## Crystals of space group Cm that contain tin and their Debye temperature and estimated Vickers hardness

We have now calculated the Debye temperature and estimated Vickers hardness for 10 crystals of space group Cm that contain tin, using PET-OMAD-S in UPET 0.3.1, and the results are collected in the table. The mean atomic mass is given by the formula of each crystal and is not an output of the calculations.

```
crystal     elastic Debye temperature (K)  mean atomic mass (u)  estimated Vickers hardness (GPa)
Ge11Sn3                             267.1                  82.5                                 5
Si3GeSn2                            287.7                  65.7                                 4
SiGe9Sn2                            287.8                  76.6                                 5
Si4Ge5Sn                            346.6                  59.4                                 6
Si4Ge4SnC                           388.1                  53.4                                 7
Si10GeSn                            452.6                  39.3                                 7
Si5SnC2                             535.5                  35.4                                 9
Si4GeSnC4                           682.4                  35.2                                16
Si2Ge3SnC6                          711.7                  38.7                                20
Si5SnC6                             870.9                  27.6                                22
```

Where the estimated Vickers hardness is higher, the Debye temperature is usually higher too. Ge11Sn3 and Si3GeSn2 go against this. The estimated Vickers hardness of Ge11Sn3 is higher (5 GPa versus 4 GPa), but its Debye temperature, 267.1 K, is lower than the 287.7 K of Si3GeSn2. Of the crystals in the table, Si5SnC6 has the highest estimated Vickers hardness, at 22 GPa, and Si3GeSn2 the lowest, at 4 GPa. The mean estimated Vickers hardness is 15 GPa among the 5 crystals that contain carbon and 5 GPa among those that don't.